### Minimum direct gaps for crystals that contain zinc

The data set covers 21 crystals that contain zinc. Their minimum direct gaps are computed values, from mBJ calculations run in VASP. Structures were taken as relaxed with PBE prior to the calculations reported here. The column giving mean atomic mass is obtained from each formula and is not an outcome of the calculations.

| crystal | structure | mean atomic mass (u) | minimum direct gap (eV) |
|---|---|---|---|
| ScZnGaO4 | R3m | 34.9 | 3.9 |
| Zn4CdSe4S | Imm2 | 72.2 | 2.6 |
| CdZnS2 | P3m1 | 60.5 | 2.9 |
| MgZn7O8 | R3m | 38.1 | 2.6 |
| ZnSiO3 | Ibam | 28.3 | 6.0 |
| ZnSe | wurtzite | 72.2 | 2.7 |
| Zn5CdS6 | P3m1 | 52.6 | 3.1 |
| ZnSnAsP | I2_12_12_1 | 72.5 | 1.0 |
| ZnBeTeSe | P3m1 | 70.2 | 2.0 |
| ZnHgTeSe | R3m | 118.1 | 0.5 |
| Mg3Zn4CdTe8 | Pm | 91.7 | 2.3 |
| ZnCdTeSe | R3m | 96.1 | 1.8 |
| Zn4Se3S | Cm | 66.3 | 2.8 |
| ZnHgTeSe | Pmm2 | 118.1 | 0.7 |
| ZnSO4 | Pnma | 26.9 | 6.6 |
| MgZnO2 | Cmmm | 30.4 | 3.9 |
| ZnIn2Se4 | I-4 | 87.3 | 1.9 |
| Zn5Te3Se2 | I-4m2 | 86.8 | 2.2 |
| Zn6CdO7 | Imm2 | 44.0 | 2.1 |
| TiZn2GeO6 | R3 | 34.7 | 3.9 |
| ZnCdSe2 | R3m | 83.9 | 2.0 |

Across the set, minimum direct gap ranges from 0.5 eV for ZnHgTeSe (R3m) to 6.6 eV for ZnSO4. In most cases, the entries with a larger minimum direct gap are those with a lower mean atomic mass. One counter-example is ZnSe, whose minimum direct gap of 2.7 eV is larger than the 2.1 eV of Zn6CdO7. Even so, its mean atomic mass is higher, at 72.2 u compared with 44.0 u. Averaged over the 7 entries that contain oxygen, the minimum direct gap is 4.1 eV, compared with 2.0 eV for the rest.

Calculations of this kind cannot tell whether every crystal listed here can be made. Some are known only as theoretical structures.